### Table of effective electron mass, band gap, lattice parameter c and mean nearest-neighbour distance for crystals of space group P-42m that contain nitrogen

We calculated the effective electron mass, band gap, lattice parameter c and mean nearest-neighbour distance of 6 crystals of space group P-42m that contain nitrogen with PBE in CP2K. The results are collected in the table.

| crystal | electron mass (mₑ) | band gap (eV) | c (Å) | mean nearest-neighbour distance (Å) |
|---|---|---|---|---|
| ScAl2GaN4 | 0.3 | 2.87 | 4.6104 | 1.95 |
| ScAl2InN4 | 0.3 | 2.25 | 4.7960 | 1.98 |
| GaInB2N4 | 0.3 | 1.74 | 4.4901 | 1.76 |
| YAl2InN4 | 0.2 | 1.27 | 4.9178 | 2.02 |
| YGa2InN4 | 0.2 | 0.79 | 4.9737 | 2.07 |
| Y2GaInN4 | 0.2 | 0.43 | 4.9716 | 2.12 |

YGa2InN4 shows the largest lattice parameter c in the table, 4.9737 Å, while GaInB2N4 shows the smallest, 4.4901 Å. In general, the mean nearest-neighbour distance is larger where the lattice parameter c is larger. YGa2InN4 does not follow this tendency: its lattice parameter c is larger than that of Y2GaInN4 (4.9737 Å compared with 4.9716 Å), yet its mean nearest-neighbour distance is smaller (2.07 Å compared with 2.12 Å). A mean lattice parameter c of 4.9544 Å is found for the 3 crystals that contain yttrium, against 4.6322 Å for the remaining ones.

Band gaps calculated with PBE are usually smaller than measured ones.